Below are formation energy, refractive index and maximum zone-centre phonon frequency without LO shift of 9 crystals that contain strontium. None of the values is measured. They were computed in VASP with PBEsol.

```
crystal,formation energy (eV/atom),long-wavelength refractive index,"max. phonon at Γ, no LO shift (cm⁻¹)"
SrMgTe2 (R-3m),-1.2468,2.73,218.1
SrZrSeO2 (P4/mmm),-2.6026,2.49,402.2
Sr2PCl (R-3m),-1.7011,2.36,243.3
SrLaScO4 (I4mm),-3.3651,2.17,628.5
SrZrO3 (P4mm),-3.3665,2.14,565.2
SrLaGaO4 (I4mm),-2.8413,2.13,648.6
Sr2LaTaO6 (R-3),-3.1871,2.12,767.0
Sr2SnO4 (I4/mmm),-2.4970,1.99,698.3
NaSrCO3F (P-6m2),-2.3844,1.52,1419.0
```

The trend is negative. A higher maximum zone-centre phonon frequency without LO shift usually comes with a lower refractive index. The trend fails for SrZrSeO2 and Sr2PCl. By maximum zone-centre phonon frequency without LO shift, SrZrSeO2 is ahead: 402.2 cm⁻¹ against 243.3 cm⁻¹. By refractive index, the result is higher for SrZrSeO2: 2.49 against 2.36. For maximum zone-centre phonon frequency without LO shift, NaSrCO3F leads with 1419.0 cm⁻¹. SrMgTe2 comes last with 218.1 cm⁻¹.